A table of maximum gap near the Fermi level and distance to the site's neighbours for point defects in crystals that contain silicon

Using VASP with r2SCAN, we obtained the maximum gap near the Fermi level and distance to the site's neighbours of 16 point defects in crystals that contain silicon, listed below.

| crystal | crystal structure | defect | max. gap near the Fermi level (eV) | mean distance to neighbours (Å) |
|---|---|---|---|---|
| SrSiO3 | cubic perovskite | Lu-doped, cell of 40 atoms | 3.55 | 2.53 |
| SiGe2Sn | P-4m2 | 25% Ga | 0.34 | 2.46 |
| SiGe | I-4m2 | 6.67% As | 0.71 | 2.46 |
| SiS2 | – | 11.1% Ga, sheet | 1.59 | 2.42 |
| Si4Ge | Cm | 16.7% Ga | 0.73 | 2.39 |
| HfSiC2 | R3m | La-doped, cell of 28 atoms | 0.80 | 2.38 |
| Si13Ge | R3m | 2.56% P | 0.50 | 2.34 |
| Y2Si2O7 | P2_1/c | 25% Zr | 4.56 | 2.21 |
| Si5Ge6Sn | P3m1 | B-doped, cell of 48 atoms | 0.31 | 2.18 |
| Si2Sn | Cm | 8.33% C | 0.28 | 2.11 |
| TiSiN2O | P2_1 | 25% Sc | 2.87 | 2.05 |
| Si5SnC6 | P3m1 | B-doped, cell of 48 atoms | 1.42 | 1.95 |
| Si7SnC8 | Pm | 12.5% N | 1.67 | 1.91 |
| Si3Sn3N8 | Pm | Ge-doped, cell of 28 atoms | 1.89 | 1.89 |
| Ge2SiN4 | I-42d | V-doped, cell of 28 atoms | 1.26 | 1.86 |
| Si3N4 | I-43d | C-doped, cell of 28 atoms | 2.41 | 1.82 |

Among these crystals, Y2Si2O7 with 25% Zr has the largest maximum gap near the Fermi level (4.56 eV) and Si2Sn with 8.33% C the smallest (0.28 eV). We find no clear connection between the distance to the site's neighbours and the maximum gap near the Fermi level in this set. The mean maximum gap near the Fermi level comes to 3.66 eV across the 3 crystals that contain oxygen, and to 1.07 eV across the others.